Films that contain zinc: band gap, ionisation energy and electron affinity

We calculated the band gap, ionisation energy and electron affinity of 15 films that contain zinc with PBEsol, using GPAW. The results are shown in the table below.

```
crystal            crystal structure                    film  band gap (eV)  ionisation energy (eV)  electron affinity (eV)
ZnGeN2(11-20)                    R3m                   9.6 Å           0.29                    5.39                    5.10
Zn2CdO3(110)                  Cmc2_1                  10.1 Å           0.76                    5.81                    5.06
MgZnCdO3(11-20)                 P3m1                  10.0 Å           1.12                    5.65                    4.53
MnZnTe2(11-20)                   R3m                   8.7 Å           0.18                    4.69                    4.51
ZnCdTeSe(110)                      –  9 Å, Se at the surface           1.26                    5.48                    4.22
MgZn2HgS4(11-20)                P3m1                   7.8 Å           2.00                    6.12                    4.12
ZnSiCS(11-20)                    R3m                   6.6 Å           1.12                    5.02                    3.90
Na2ZnSnO4(010)                  C2/m                   7.9 Å           0.66                    4.47                    3.81
Zn2Cd2TeS3(11-20)                  –  8 Å, Te at the surface           2.18                    5.83                    3.65
Zn2CdSeS2(100)                 I-4m2                   4.0 Å           2.22                    5.79                    3.57
Zn2Cd2TeSe3(010)                  Cm                   4.2 Å           2.39                    5.84                    3.45
MgZnO2(110)                   P4/mmm                   4.2 Å           1.25                    4.63                    3.38
ZnCl2(110)                     I-42d                   5.8 Å           4.29                    7.32                    3.03
Zn4Te2SeS(11-20)                P3m1                   4.1 Å           2.83                    5.82                    2.99
K4ZnAs2(11-20)                  R-3m                  14.2 Å           0.42                    2.90                    2.48
```

In this table, a larger band gap mostly comes with a higher ionisation energy. We should read this as a tendency, since not every pair of crystals follows it. One exception is given by ZnCdTeSe(110) and Zn2CdO3(110), with values of band gap of 1.26 eV and 0.76 eV and values of ionisation energy of 5.48 eV and 5.81 eV. Here the crystal with the larger band gap, ZnCdTeSe(110), has the lower ionisation energy.

We find another exception in MgZnO2(110) and ZnGeN2(11-20). Although the band gap is larger for MgZnO2(110) (1.25 eV) than for ZnGeN2(11-20) (0.29 eV), the ionisation energy of MgZnO2(110), 4.63 eV, is lower than that of ZnGeN2(11-20), which is 5.39 eV. Of all the crystals in the table, ZnCl2(110) has the largest band gap, at 4.29 eV, and MnZnTe2(11-20) has the smallest band gap, at 0.18 eV.